Listed below are the bulk modulus, elastic constant C44 and transverse speed of sound of 9 crystals that contain sodium. The numbers come from calculations with SevenNet-l3i5 as the method and SevenNet 0.13.0 as the code.

| crystal | structure | bulk modulus (GPa) | C44 (GPa) | transverse speed of sound (km/s) |
|---|---|---|---|---|
| NaLiS | half-Heusler | 32 | 7.20 | 2.6 |
| NaBeAs | P6_3/mmc | 43 | 11.02 | 2.8 |
| NaNb2AgO6 | R3 | 105 | 18.94 | 2.1 |
| NaTaAs2 | R-3m | 43 | 19.58 | 1.5 |
| NaYSi2O6 | P4/mmm | 215 | 162.11 | 5.1 |
| NaNb4O5F | P4/mmm | 148 | 24.06 | 3.2 |
| Na2HCl | R-3m | 23 | 12.09 | 2.6 |
| Na2AlIn | F-43m | 29 | 13.87 | 1.6 |
| NaEuZn2 | P4/mmm | 20 | 13.96 | 1.4 |

The highest bulk modulus in this set belongs to NaYSi2O6 (215 GPa) and the lowest to NaEuZn2 (20 GPa). As a rule, where the bulk modulus is higher, the transverse speed of sound is higher too. NaTaAs2 and Na2HCl go against this tendency: NaTaAs2 has the higher bulk modulus (43 GPa against 23 GPa), yet its transverse speed of sound is lower, 1.5 km/s against 2.6 km/s. The 3 crystals that contain oxygen have a mean bulk modulus of 156 GPa, the others one of 32 GPa.